**Calculated maximum zone-centre phonon frequency without LO shift, minimum optical phonon frequency and lattice parameter a for crystals of space group I4/mcm**

We calculate the maximum zone-centre phonon frequency without LO shift, minimum optical phonon frequency and lattice parameter a of 8 crystals of space group I4/mcm with EAM, using LAMMPS 22 Jul 2025, and collect the results below.

| crystal | max. phonon at Γ, no LO shift (cm⁻¹) | min. optical phonon at Γ (cm⁻¹) | a (Å) |
|---|---|---|---|
| Co2Ni | 417.1 | -47.91 | 5.569 |
| Co2Cu | 391.5 | -70.55 | 5.620 |
| Co2Ag | 295.8 | -98.97 | 5.778 |
| NiMo2 | 341.6 | 152.02 | 5.894 |
| CoMo2 | 347.4 | 148.47 | 5.906 |
| CuAg2 | 284.8 | 63.70 | 6.260 |
| Zr2Ni | 262.8 | 93.86 | 6.421 |
| Ta2Ag | 255.7 | 55.00 | 6.438 |

The lattice parameter a and the maximum zone-centre phonon frequency without LO shift mostly move in opposite directions across the table. The trend fails for CoMo2 against Co2Ag: CoMo2 leads in lattice parameter a (5.906 Å against 5.778 Å), but its maximum zone-centre phonon frequency without LO shift is higher (347.4 cm⁻¹ against 295.8 cm⁻¹). Ta2Ag tops the table in lattice parameter a with 6.438 Å. Co2Ni sits at the bottom with 5.569 Å. Splitting the table, the 4 crystals that contain cobalt give a mean lattice parameter a of 5.718 Å, the remaining ones 6.253 Å. A negative frequency in the phonon table stands for an imaginary frequency. An imaginary mode means the structure is not stable in this form.